The formation energies of 14 crystals of space group C2/m were calculated with r2SCAN in GPAW, and the results are collected in the following table. The mean atomic mass is fixed by the formula, so it is not among the calculated results.

| crystal | mean atomic mass (u) | formation energy (eV/atom) |
|---|---|---|
| Hf5InN6 | 90.94 | -1.453 |
| HfTi2VO8 | 37.76 | -3.191 |
| HfZn3AlGa2 | 77.29 | -0.184 |
| Hf4Ti3N7 | 68.26 | -1.890 |
| TaW2Mo2 | 148.11 | -0.073 |
| ZrHfTi2S8 | 51.83 | -1.660 |
| ZrHfNb2S8 | 59.33 | -1.486 |
| CaBAs | 41.94 | 0.160 |
| Mg2ZnO3 | 27.00 | -2.486 |
| WSiGe | 94.85 | -0.083 |
| Hf6Al2CN | 115.09 | -0.879 |
| Mg4ZnO5 | 24.26 | -2.677 |
| Ta4WMo3N8 | 81.72 | -0.772 |
| HfTi3S8 | 48.21 | -1.485 |

As a rule, though not without exceptions, a higher formation energy goes together with a higher mean atomic mass in this table. A case that runs against it is CaBAs, whose formation energy of 0.160 eV/atom exceeds the -1.453 eV/atom of Hf5InN6, while its mean atomic mass of 41.94 u is lower than the value for Hf5InN6, 90.94 u.

For the 3 crystals that contain oxygen, the formation energy averages -2.785 eV/atom, whereas the remaining crystals have a mean of -0.891 eV/atom. Of all the crystals in the table, CaBAs has the highest formation energy, 0.160 eV/atom, and HfTi2VO8 the lowest, -3.191 eV/atom. Whether every crystal in the list can be made is not something these calculations reveal, and some of them exist only on paper.